### Computed values for point defects in crystals that contain aluminium: defect formation energy and outward shift of the neighbours

These are my LDA results from the unnamed code for 10 point defects in crystals that contain aluminium, listing the defect formation energy and outward shift of the neighbours of each.

```
crystal,crystal structure,defect,defect formation energy (eV),mean outward shift of neighbours (Å)
AlInO3,R3c,"Al vacancy, cell of 39 atoms",13.123,0.162
YAl3O6,R3,"Al vacancy (site 1 of 3), cell of 39 atoms",12.325,0.162
Al3GaO6,R3,"Al vacancy (site 3 of 3), cell of 39 atoms",12.924,0.159
Y2ScAlN4,R-3m,"Sc vacancy, cell of 31 atoms",10.464,0.146
GaAlAs2,Cm,"As-on-Ga antisite (site 3 of 3), cell of 24 atoms",1.972,0.119
Al2Ga4PN5,P3m1,"Al vacancy (next to 1 N), cell of 35 atoms",0.220,0.076
Al4C3,R-3m,"C vacancy (5-fold site), cell of 27 atoms",2.854,0.001
TiTaAl2,C2/m,"Al vacancy (next to 4 Al, 5 Ta and 3 Ti), cell of 35 atoms",2.950,-0.020
Al3Ga3Sb5As,Cm,"As-on-Sb antisite (site 3 of 5), cell of 24 atoms",-0.477,-0.126
Al5GaAs3P2N,Cm,"As vacancy (site 1 of 3), cell of 35 atoms",2.507,-0.275
```

The defect formation energy ranges from -0.477 eV for the As-on-Sb antisite in Al3Ga3Sb5As up to 13.123 eV for the Al vacancy in AlInO3. Crystals with a higher defect formation energy mostly have a larger outward shift of the neighbours as well, though not in every case. One case that doesn't fit is the Al vacancy in TiTaAl2 compared with the As-on-Ga antisite in GaAlAs2. The defect formation energy of the Al vacancy in TiTaAl2 is 2.950 eV and that of the As-on-Ga antisite in GaAlAs2 is 1.972 eV, but the outward shift of the neighbours of the Al vacancy in TiTaAl2 (-0.020 Å) is smaller than the 0.119 Å of the As-on-Ga antisite in GaAlAs2. The As vacancy in Al5GaAs3P2N and the Al vacancy in Al2Ga4PN5 break the trend as well. The As vacancy in Al5GaAs3P2N has the higher defect formation energy of the two (2.507 eV vs. 0.220 eV), but its outward shift of the neighbours of -0.275 Å is smaller than the 0.076 Å I get for the Al vacancy in Al2Ga4PN5. The 3 crystals that contain oxygen have a mean defect formation energy of 12.791 eV, the others one of 2.927 eV.